### Band gap, ionisation energy and energy above the bulk across sheets that contain oxygen

We calculated the band gap, ionisation energy and energy above the bulk for 15 sheets that contain oxygen, using r2SCAN+D3(BJ) in the unnamed plane-wave code, and collected the results in the table that follows.

| crystal | form | band gap (eV) | ionisation energy (eV) | energy above the bulk (J/m²) |
|---|---|---|---|---|
| NbBr2O | single layer | 1.144 | 6.0 | 0.2 |
| NbI2O | 3 layers | 1.113 | 5.5 | 0.3 |
| CaCl2O4 | 2 layers | 3.114 | 4.9 | 0.3 |
| Au2SO4 | single layer | 2.110 | 6.0 | 0.3 |
| MgSn2O3 | 2 layers | 0.622 | 4.3 | 0.3 |
| MgMn2O8 | 3 layers | 1.923 | 8.8 | 0.3 |
| Sn2O3 | 2 layers | 2.007 | 5.4 | 0.4 |
| LiHO | 2 layers | 4.667 | 5.3 | 0.5 |
| WMoO4 | 3 layers | 0.977 | 6.5 | 0.5 |
| V2O5 | single layer | 2.521 | 9.2 | 0.5 |
| HfW2O8 | 2 layers | 4.292 | 9.4 | 0.6 |
| AgNO2 | single layer | 1.398 | 6.5 | 0.6 |
| Cu2SO4 | 3 layers | 1.789 | 5.2 | 0.6 |
| ZnH2O2 | 4 layers | 3.004 | 4.0 | 0.7 |
| VMoO5 | single layer | 0.784 | 6.3 | 0.7 |

If you run down the column, LiHO has the largest band gap at 4.667 eV, and MgSn2O3 has the smallest at 0.622 eV. As far as this table goes, the energy above the bulk and the band gap have no clear connection.